Crystals of space group P3m1 that contain sulfur and their computed band gaps

Here we have 8 crystals of space group P3m1 that contain sulfur. Their band gaps were computed with rSCAN, using GPAW 26.7.0. For the structures, we relied on a prior relaxation with PBE. The mean atomic mass in the table is not a calculated result: it follows directly from the chemical formula.

| crystal | band gap (eV) | mean atomic mass (u) |
|---|---|---|
| ZnCd2S3 | 1.6 | 64 |
| Cd8Te3Se4S | 0.4 | 102 |
| ZnHgS2 | 0.8 | 83 |
| NiPdTeS | 0.0 | 81 |
| Mg3ZnHg2S6 | 1.4 | 61 |
| MgCdS2 | 2.4 | 50 |
| ZnCdSeS | 1.5 | 72 |
| Ni2Pd2Te2SeS | 0.0 | 87 |

There is a clear tendency in the table for a larger band gap to come with a lower mean atomic mass. Look at Cd8Te3Se4S and NiPdTeS to see that the rule is not strict: Cd8Te3Se4S has a larger band gap (0.4 eV against 0.0 eV), but a higher mean atomic mass (102 u against 81 u). If we split the table, the 3 crystals that contain tellurium average 0.1 eV in band gap, the remaining ones 1.5 eV.